This table gives the mean nearest-neighbour distances of 7 crystals that contain germanium. The figures were calculated, using rigid-ion Morse within LAMMPS. The mean atomic mass in the table is not a calculated result. It follows directly from the chemical formula.

```
crystal     structure  mean atomic mass (u)  mean nearest-neighbour distance (Å)
ZrSi4GeO12       C222                 26.01                                1.632
SiGeO4           P321                 27.45                                1.652
TiGeO4          P-6m2                 30.75                                1.734
Zr2SiGeO8         I-4                 34.26                                1.771
Sr2MgGe2O7    P-42_1m                 38.07                                1.879
GeSn3O8           R3m                 46.40                                1.831
Ba2SiGeO6        P2_1                 47.14                                1.834
```

There is a tendency, rather than a strict rule, for a higher mean atomic mass to accompany a larger mean nearest-neighbour distance. The trend does not hold for GeSn3O8 and Sr2MgGe2O7. Although the mean atomic mass of GeSn3O8 is higher (46.40 u against 38.07 u), its mean nearest-neighbour distance of 1.831 Å is smaller than the 1.879 Å of Sr2MgGe2O7. Calculations of this kind do not show whether all of these crystals can actually be made, and some of them exist only on paper.